Poisson's ratio and maximum zone-centre phonon frequency without LO shift of crystals that contain zirconium

The Poisson's ratio and maximum zone-centre phonon frequency without LO shift of 10 crystals that contain zirconium were calculated with SevenNet-l3i5, using SevenNet, and are given in the table.

| crystal | structure | Poisson's ratio | max. phonon at Γ, no LO shift (cm⁻¹) |
|---|---|---|---|
| Zr3As4 | I-43d | 0.364 | 228 |
| Zr3Hf3AlGe | R-3 | 0.342 | 254 |
| Zr3P4 | I-43d | 0.369 | 297 |
| ZrHf2TaN4 | I-4m2 | 0.342 | 514 |
| ZrIr3B2 | P6/mmm | 0.372 | 593 |
| Zr3NbO8 | Amm2 | 0.371 | 634 |
| ZrHfN2 | P-6m2 | 0.286 | 701 |
| Sr2ZrHfO6 | P4mm | 0.302 | 745 |
| Ba2ZrTiO6 | Fm-3m | 0.256 | 756 |
| ZrTi2Pb3O9 | P-3m1 | 0.245 | 801 |

Poisson's ratio is highest for ZrIr3B2 (0.372) and lowest for ZrTi2Pb3O9 (0.245). Crystals with a higher maximum zone-centre phonon frequency without LO shift mostly have a lower Poisson's ratio, with some exceptions.

Zr3NbO8 and Zr3Hf3AlGe go against this: Zr3NbO8 has the higher maximum zone-centre phonon frequency without LO shift (634 cm⁻¹ against 254 cm⁻¹) but the higher Poisson's ratio (0.371 against 0.342). ZrIr3B2 and Zr3As4 give another counterexample. The maximum zone-centre phonon frequency without LO shift of ZrIr3B2, 593 cm⁻¹, is higher than the 228 cm⁻¹ of Zr3As4, while the Poisson's ratio of ZrIr3B2, 0.372, is higher than the 0.364 of Zr3As4. Mean Poisson's ratio: 0.293 for the 4 crystals that contain oxygen, 0.346 for the others.